# Calculated formation energy, Poisson's ratio and Young's modulus of crystals that contain platinum

For 12 crystals that contain platinum I computed formation energy, Poisson's ratio and Young's modulus at the MACE-MPA-0 level in MACE. The table gives the values.

| crystal | structure | formation energy (eV/atom) | Poisson's ratio | Young's modulus (GPa) |
|---|---|---|---|---|
| PtRu5 | P-3m1 | 0.088 | 0.25 | 461.53 |
| CoPt | R-3m | -0.036 | 0.30 | 278.54 |
| FeCoPdPt | Pmmm | -0.105 | 0.30 | 241.08 |
| MnNi2Pt | Cmmm | -0.159 | 0.31 | 221.96 |
| CoPtSi2 | Pmc2_1 | -0.627 | 0.30 | 221.18 |
| NbPt4MoSi6 | Pm | -0.631 | 0.30 | 221.06 |
| Mn2Ni6Pd3Pt | Pmm2 | -0.093 | 0.31 | 201.64 |
| V7Pt | Im-3m | -0.198 | 0.37 | 167.75 |
| Al8CoNiCu4Pt2 | Fmm2 | -0.488 | 0.39 | 99.03 |
| Pt5IrSiGe2 | Pm | -0.390 | 0.42 | 85.63 |
| PtSe2 | Pa-3 | -0.218 | 0.35 | 85.41 |
| Pt2IN | P-4m2 | 0.496 | 0.38 | 49.23 |

As a rule, the Young's modulus is lower where the Poisson's ratio is higher, though not in every case. An exception is MnNi2Pt: its Poisson's ratio (0.31) is higher than that of NbPt4MoSi6 (0.30), yet its Young's modulus (221.96 GPa) is higher than that of NbPt4MoSi6 (221.06 GPa). I also find the tendency broken by Al8CoNiCu4Pt2 and PtSe2. The Poisson's ratio of Al8CoNiCu4Pt2 is higher, 0.39 compared with 0.35, but its Young's modulus of 99.03 GPa is higher than the 85.41 GPa of PtSe2. The largest value of Poisson's ratio in this set, 0.42, is that of Pt5IrSiGe2. The smallest, 0.25, is that of PtRu5.